We begin with a table of 6 mercury-doped crystals that contain oxygen, giving the distance to the site's neighbours, change in volume per atom and substitution energy of each as calculated with MACE-MPA-0+D3(BJ) in the program MACE.

| crystal | crystal structure | defect | mean distance to neighbours (Å) | change in volume (%) | substitution energy (eV) |
|---|---|---|---|---|---|
| Cu3AgO2 | R-3m | Hg-doped, cell of 24 atoms | 2.5100 | 2.7 | 0.017 |
| NaLiNb2O6 | R3 | Hg-doped, cell of 40 atoms | 2.4328 | 2.3 | 3.865 |
| GaInO3 | R32 | Hg-doped, cell of 40 atoms | 2.3515 | 2.6 | 4.675 |
| AlGaIn2O6 | P-6m2 | Hg-doped, cell of 40 atoms | 2.1921 | 3.6 | 7.642 |
| ScGaO3 | Cm | Hg-doped, cell of 30 atoms | 2.3734 | 3.0 | 8.217 |
| ZnAl2O4 | spinel | Hg-doped, cell of 28 atoms | 2.2301 | 5.7 | 9.273 |

The distance to the site's neighbours is largest for Hg-doped Cu3AgO2 (2.5100 Å) and smallest for Hg-doped AlGaIn2O6 (2.1921 Å). As a general tendency, where the substitution energy is higher, the distance to the site's neighbours is smaller. This does not hold for every pair. Although the substitution energy of Hg-doped ScGaO3 (8.217 eV) is higher than that of Hg-doped GaInO3 (4.675 eV), the distance to the site's neighbours of Hg-doped ScGaO3 is larger: 2.3734 Å against 2.3515 Å.

We treat the defects as neutral and quote their energies for exchange of atoms with the pure elements.